Band gap, transverse speed of sound and Poisson's ratio for crystals of space group P-43m

The following band gap, transverse speed of sound and Poisson's ratio of 16 crystals of space group P-43m come from calculations I ran in the unnamed code with PBEsol.

```
crystal      band gap (eV)  transverse speed of sound (km/s)  Poisson's ratio
Si3Sn5                0.00                             2.538            0.259
SiGe7                 0.16                             3.196            0.211
CuAg3Br4              0.47                             0.975            0.439
Hg4TeS3               0.00                             1.332            0.383
FeCu3S4               0.00                             2.292            0.286
ZrTi3Co4Sb4           1.03                             3.236            0.274
Hf4PdPt3Ge4           0.90                             2.266            0.324
Be4SO3                2.44                             6.354            0.223
Ga4PN3                0.00                             3.825            0.269
Ti4Ni3PtGe4           0.33                             3.258            0.283
Sc4Pd3PtSb4           0.17                             2.595            0.300
Ti4Co4Sb3As           1.14                             3.354            0.276
V4Fe4BiAs3            0.21                             2.997            0.327
Ti4PdPt3Ge4           0.87                             2.561            0.331
MnCd3Te4              0.54                             1.528            0.357
Ge3C5                 1.20                             5.653            0.177
```

I see a general tendency for the transverse speed of sound to decrease as the Poisson's ratio increases. The tendency does not hold for Ti4Ni3PtGe4 and Si3Sn5. Although Ti4Ni3PtGe4 has the higher Poisson's ratio, 0.283 compared with 0.259, its transverse speed of sound of 3.258 km/s is higher than the 2.538 km/s of Si3Sn5. The Poisson's ratio ranges from 0.177 for Ge3C5 to 0.439 for CuAg3Br4.